The defect formation energy and outward shift of the neighbours of aluminium vacancies in crystals that contain platinum

We calculated the defect formation energy and outward shift of the neighbours of 6 aluminium vacancies in crystals that contain platinum. The calculations used PET-OMAD-S and were run in UPET 0.3.1.

```
crystal,crystal structure,defect,defect formation energy (eV),mean outward shift of neighbours (Å)
AlPtMo6,Pm-3,"Al vacancy, cell of 31 atoms",4.03,0.0
Al3Pt2,P-3m1,"Al vacancy (6-fold site), cell of 29 atoms",2.26,0.0
Ti4Al7Pt,Pmmm,"Al vacancy (site 2 of 5), cell of 23 atoms",2.11,0.0
Al4CuPt3,R3,"Al vacancy (next to 2 Cu and 5 Pt), cell of 31 atoms",1.86,0.0
Al2Pt,antifluorite,"Al vacancy, cell of 23 atoms",1.35,0.0
AlPt,CsCl type,"Al vacancy, cell of 31 atoms",-0.42,0.1
```

Crystals with a higher defect formation energy mostly have a smaller outward shift of the neighbours. Each defect is neutral. Its energy is given for atoms exchanged with the pure elements.